## Calculated band gap, formation energy and effective hole mass of crystals of space group P3m1

Using rev-vdW-DF2 in VASP, we calculated the band gap, formation energy and effective hole mass of 6 crystals of space group P3m1, and the results are collected in the table below. The mean atomic mass is given by the formula of each crystal, not by the calculations.

| crystal | band gap (eV) | formation energy (eV/atom) | hole mass (mₑ) | mean atomic mass (u) |
|---|---|---|---|---|
| W2Mo2TeSe7 | 0.674 | -0.5414 | 1.46 | 103.3 |
| PtSn2SeS5 | 0.504 | -0.4560 | 1.59 | 74.6 |
| W4Se7S | 0.815 | -0.5985 | 1.07 | 110.0 |
| W3MoTeSe7 | 0.701 | -0.5081 | 1.44 | 110.7 |
| Sn3Se4S2 | 0.509 | -0.3869 | 0.63 | 81.8 |
| Mo2TeSe3 | 0.657 | -0.5562 | 1.26 | 92.7 |

The band gap spans the range from 0.504 eV for PtSn2SeS5 to 0.815 eV for W4Se7S. The band gap and the mean atomic mass move together for most of these crystals, a larger band gap generally coming with a higher mean atomic mass. The comparison of W4Se7S with W3MoTeSe7 goes against the trend. With 0.815 eV to 0.701 eV, W4Se7S has the larger band gap, but with 110.0 u to 110.7 u, its mean atomic mass is the lower of the two. The 3 crystals that contain tungsten have a mean band gap of 0.730 eV, against 0.557 eV for the rest.